The table covers 9 crystals that contain sulfur. For each one it lists the transverse speed of sound, Poisson's ratio and longitudinal speed of sound, as calculated in SIESTA 5.4.2 with vdW-DF-C09.

```
crystal    structure  transverse speed of sound (km/s)  Poisson's ratio  longitudinal speed of sound (km/s)
Cs2HgS       Heusler                             1.272             0.33                                2.52
Ag2PbS2        P-3m1                             1.658             0.37                                3.65
CdPbSeS          R3m                             1.826             0.33                                3.64
Li2ZnSnS4      I-42m                             2.435             0.32                                4.76
W2S5O         I4/mmm                             2.969             0.34                                5.99
WS3        ReO3 type                             3.083             0.32                                5.96
WS2O          P4/mmm                             3.462             0.30                                6.51
WSO2          P4/mmm                             3.862             0.29                                7.06
Ca2SO         P4/mmm                             4.362             0.20                                7.14
```

In most cases, going to a crystal with a higher Poisson's ratio brings a lower transverse speed of sound. W2S5O and Cs2HgS run against this: W2S5O has the higher Poisson's ratio (0.34 against 0.33), yet its transverse speed of sound is higher (2.969 km/s against 1.272 km/s). The 4 crystals that contain oxygen have a mean Poisson's ratio of 0.28. For the others the mean is 0.33. The Poisson's ratio runs from 0.20 for Ca2SO up to 0.37 for Ag2PbS2.